### Calculated gap between filled and empty levels and maximum atomic spin moment for point defects in crystals that contain oxygen

This table lists gap between filled and empty levels and maximum atomic spin moment for 6 point defects in crystals that contain oxygen, all calculated with r2SCAN in the unnamed code. The structures themselves were relaxed beforehand with r2SCAN+rVV10.

\begin{tabular}{lrrrr}
\hline
crystal & crystal structure & defect & gap between filled and empty levels (eV) & max. spin moment of an atom (μB) \\
\hline
MoO3 & P2\_1/m & Cd-doped, cell of 32 atoms & 0.77 & 1.6 \\
MgO & rock salt & Mg vacancy, cell of 53 atoms & 0.00 & 0.2 \\
NiIClO8 & R3 & N-doped, cell of 33 atoms & 1.21 & 1.7 \\
CrO3 & Ama2 & Cr vacancy, cell of 31 atoms & 0.90 & 0.5 \\
HgO & P3\_221 & 8.33\% Co & 0.05 & 2.5 \\
CuSiO3 & Pmma & Fe-doped, cell of 30 atoms & 0.00 & 3.8 \\
\hline
\end{tabular}

Sorting by gap between filled and empty levels doesn't put maximum atomic spin moment in any recognisable order here.